These are my PBE results from SIESTA for 6 scandium-doped crystals, listing the substitution energy and gap between filled and empty levels of each.

| crystal | crystal structure | defect | substitution energy (eV) | gap between filled and empty levels (eV) |
|---|---|---|---|---|
| GaAl3N4 | Pmc2_1 | Sc-doped, cell of 32 atoms | -0.16 | 3.40 |
| BaZrO3 | I4/mcm | Sc-doped, cell of 30 atoms | 2.23 | 0.00 |
| Y4ZrHfO10 | Amm2 | Sc-doped, cell of 32 atoms | 0.25 | 4.43 |
| YTaO4 | C2/c | Sc-doped, cell of 24 atoms | 0.94 | 3.82 |
| ZrHfO4 | Cmmm | Sc-doped, cell of 24 atoms | 2.38 | 0.00 |
| TaS2 | – | Sc-doped, sheet, cell of 36 atoms | -1.13 | 0.00 |

In this set, the gap between filled and empty levels and the substitution energy don't seem to be connected in any obvious way. I treated the defects as neutral and took the pure elements as the reference for exchanged atoms.